### Density, formation energy and volume per atom: calculated values for crystals of space group P4/mmm that contain nitrogen

This table gives calculated values of the density, formation energy and volume per atom for 13 crystals of space group P4/mmm that contain nitrogen, obtained with PBEsol in VASP 6.6.1.

| crystal | density (g/cm³) | formation energy (eV/atom) | volume per atom (Å³) |
|---|---|---|---|
| KN3 | 1.97 | −0.2293 | 17.073 |
| Sr6TeCN2 | 4.55 | −0.4015 | 25.327 |
| TaMoCN | 12.06 | −0.4910 | 10.429 |
| ZrGeN2 | 6.73 | −0.6808 | 11.827 |
| Ca3GaN3 | 3.47 | −0.8087 | 15.842 |
| Ca3AlN3 | 2.83 | −0.8821 | 15.866 |
| YScGa2N4 | 5.95 | −0.8918 | 11.484 |
| Ca3BN3 | 2.87 | −1.1802 | 14.328 |
| LaHfN2 | 9.84 | −1.3651 | 14.566 |
| ZrTi2MoN4 | 6.91 | −1.5003 | 10.184 |
| TiNbN2 | 7.04 | −1.5837 | 9.950 |
| Hf3TiN4 | 12.16 | −1.9545 | 10.914 |
| Hf5TiN6 | 12.83 | −1.9613 | 11.052 |

Hf5TiN6 has the highest density in the table (12.83 g/cm³). The lowest density is found for KN3 (1.97 g/cm³). In most of the table, where the density is higher, the volume per atom is smaller. Compare Hf5TiN6 (density 12.83 g/cm³, volume per atom 11.052 Å³) with TiNbN2 (density 7.04 g/cm³, volume per atom 9.950 Å³). The density is higher for Hf5TiN6, but the volume per atom is larger, contrary to the tendency. Why is Hf5TiN6 denser than TiNbN2 when its atoms occupy more space? Because its atoms are heavier on average (85 u against 42 u), and density is the mean atomic mass divided by the volume per atom. A further case is given by LaHfN2, whose density is 9.84 g/cm³ and thus higher than that of YScGa2N4 (5.95 g/cm³). Its volume per atom, however, is larger: 14.566 Å³ for LaHfN2 against 11.484 Å³ for YScGa2N4. Although the atoms of LaHfN2 take up more room than those of YScGa2N4, LaHfN2 is the denser of the two. Its atoms are heavier on average, at 86 u compared with 41 u. Since density is mean atomic mass over volume per atom, this difference in mass decides the result. In the series Ca3BN3 2.87 g/cm³, Ca3AlN3 2.83 g/cm³, Ca3GaN3 3.47 g/cm³, one element moves down its group at each step, but the density does not change in one direction throughout.